### Crystals of three elements and their calculated effective electron mass, formation energy and band gap

We consider 6 crystals of three elements. Their effective electron mass, formation energy and band gap, given in the table, are results of PBE calculations carried out in VASP. The mean atomic mass is given for reference. It is determined by the formula rather than by the calculations.

| crystal | structure | electron mass (mₑ) | mean atomic mass (u) | formation energy (eV/atom) | band gap (eV) |
|---|---|---|---|---|---|
| CuRhO2 | R-3m | 0.5 | 50 | -0.65 | 0.7 |
| TlAu3S2 | C2/m | 0.3 | 143 | -0.08 | 0.8 |
| Li2AgBr3 | C2/m | 0.3 | 60 | -1.19 | 2.6 |
| K2SnCl6 | P4/mnc | 0.7 | 46 | -1.49 | 2.7 |
| Si3SnO8 | Pmm2 | 0.3 | 28 | -2.23 | 3.1 |
| CsClO3 | Pmn2_1 | 1.6 | 43 | -0.76 | 5.3 |

Among these crystals, CsClO3 has the largest band gap and CuRhO2 the smallest. In most cases, the crystals whose mean atomic mass is higher are those whose band gap is smaller. One exception is TlAu3S2. Its mean atomic mass of 143 u exceeds the 50 u of CuRhO2, while its band gap, at 0.8 eV, is larger than that of CuRhO2, at 0.7 eV.